Below are 21 crystals of space group R-3m with their transverse speed of sound, mean nearest-neighbour distance and elastic constant C12, as calculated in the unnamed code with PBE.

```
crystal,transverse speed of sound (km/s),mean nearest-neighbour distance (Å),C12 (GPa)
CdPbTe2,1.5,3.13,31.00
Ge3Sn3P8,1.6,2.48,58.48
KBiTe2,1.6,3.28,12.77
LiBiTe2,1.6,3.08,18.61
Pb2SeS,1.9,3.04,26.34
ZnNiSe2,2.1,2.54,58.76
Cd2SeS,2.2,2.79,46.51
KBiS2,2.2,2.96,20.51
NbSn3S8,2.2,2.55,23.02
Sn2SeS,2.3,2.96,26.57
KBiO2,2.4,2.55,45.32
TaW6Mo,2.8,2.76,188.97
FeO,2.9,2.14,114.41
Ge2SeS,3.0,2.76,25.51
Al4Ni3Ag,3.2,2.59,90.93
Ta5W2C7,3.7,2.21,189.85
ZrMoN2,3.8,2.23,207.48
ScInN2,4.0,2.29,103.66
SiGe3Sn2N8,4.4,1.99,118.13
Sc2CN,4.8,2.28,134.77
HfTi4N5,4.9,2.15,134.03
```

- In terms of elastic constant C12, KBiTe2 sits at the low end with 12.77 GPa and ZrMoN2 at the high end with 207.48 GPa.
- On the whole, the elastic constant C12 and the mean nearest-neighbour distance move in opposite directions: a higher elastic constant C12 tends to come with a smaller mean nearest-neighbour distance.
- TaW6Mo and Ge3Sn3P8 do not follow this. The elastic constant C12 of TaW6Mo is higher (188.97 GPa versus 58.48 GPa), but its mean nearest-neighbour distance of 2.76 Å is larger than the 2.48 Å of Ge3Sn3P8.
- The mean elastic constant C12 is 139.61 GPa for the 5 crystals that contain nitrogen and 61.10 GPa for all other crystals in the table.
- Here is a series where one element moves down its group: Ge2SeS 25.51 GPa, Sn2SeS 26.57 GPa, Pb2SeS 26.34 GPa. The elastic constant C12 goes up at some steps and down at others.